Calculated density, maximum atomic spin moment and mean nearest-neighbour distance for a set of crystals that contain cobalt

Calculations with PBEsol in the unnamed code provided the density, maximum atomic spin moment and mean nearest-neighbour distance of the 17 crystals that contain cobalt collected in the following table.

| crystal | density (g/cm³) | max. spin moment of an atom (μB) | mean nearest-neighbour distance (Å) |
|---|---|---|---|
| Ta2Co7Mo4 (R3m) | 11.778 | 0.37 | 2.4549 |
| CoRu2Sn (Pm-3m) | 11.077 | 2.02 | 2.5911 |
| FeCoPt2 (Cmmm) | 15.866 | 2.96 | 2.6334 |
| MnGaCo2 (Heusler) | 9.011 | 2.58 | 2.4393 |
| MnCoB2 (Pmc2_1) | 7.199 | 1.49 | 1.9550 |
| Mn3Co2NiGe6 (Cmmm) | 7.717 | 1.72 | 2.4302 |
| Al2CoCu (P4/mmm) | 6.075 | 0.36 | 2.4771 |
| Mn2CoNi12Pt (I4/mmm) | 10.107 | 3.09 | 2.4645 |
| In2Co3Pd3Sn2 (Pmm2) | 9.491 | 1.18 | 2.5414 |
| CoNi2PtRu4 (P4/mmm) | 12.870 | 1.29 | 2.5627 |
| Pr2TiCoO6 (Fm-3m) | 7.341 | 2.11 | 2.0445 |
| NbCo2Cu (P3m1) | 9.037 | 1.69 | 2.4807 |
| CoNi5Pt2 (Immm) | 13.086 | 1.91 | 2.5437 |
| TaCoIr (Imma) | 17.123 | 0.64 | 2.5361 |
| Fe4Co3Pd (Im-3m) | 9.013 | 2.78 | 2.4747 |
| Co3CuAg2Ir6 (Pm) | 16.665 | 1.38 | 2.5623 |
| In2Co2Au (P3m1) | 10.932 | 0.87 | 2.5540 |

The table shows a tendency for the density to increase along with the mean nearest-neighbour distance, such that crystals with a larger mean nearest-neighbour distance mostly have a higher density. CoRu2Sn and TaCoIr do not follow the tendency. The mean nearest-neighbour distance is 2.5911 Å for CoRu2Sn and 2.5361 Å for TaCoIr, so larger for CoRu2Sn, while the density of CoRu2Sn (11.077 g/cm³) is lower than that of TaCoIr (17.123 g/cm³). The values of the density span the interval between 6.075 g/cm³, found for Al2CoCu, and 17.123 g/cm³, found for TaCoIr.